Table 1 lists the density and mean nearest-neighbour distance of 12 crystals of space group Pm, calculated at the LDA level with CP2K.

```
crystal       density (g/cm³)  mean nearest-neighbour distance (Å)
Si3Sn                    3.74                                2.373
Al5InAs6                 4.19                                2.444
Ti3NiSi4                 4.86                                2.397
ZrSnSe2S2                5.13                                2.552
GaInAsP                  5.13                                2.429
CdSiH2O4                 5.37                                1.385
In6As4PN                 5.79                                2.446
CdGeH2O4                 6.05                                1.399
GeSnSb4Te5S3             6.09                                2.772
CdSnH2O4                 6.36                                1.427
MgHg3SeS3                6.65                                2.499
Co3Ni5Si3Ge              8.37                                2.277
```

At 2.772 Å, the mean nearest-neighbour distance of GeSnSb4Te5S3 is the largest in the table. That of CdSiH2O4, 1.385 Å, is the smallest. The mean nearest-neighbour distance and the density do not appear to be related in any systematic way here. For CdSiH2O4 1.385 Å, CdGeH2O4 1.399 Å, CdSnH2O4 1.427 Å, each step down the group raises the mean nearest-neighbour distance.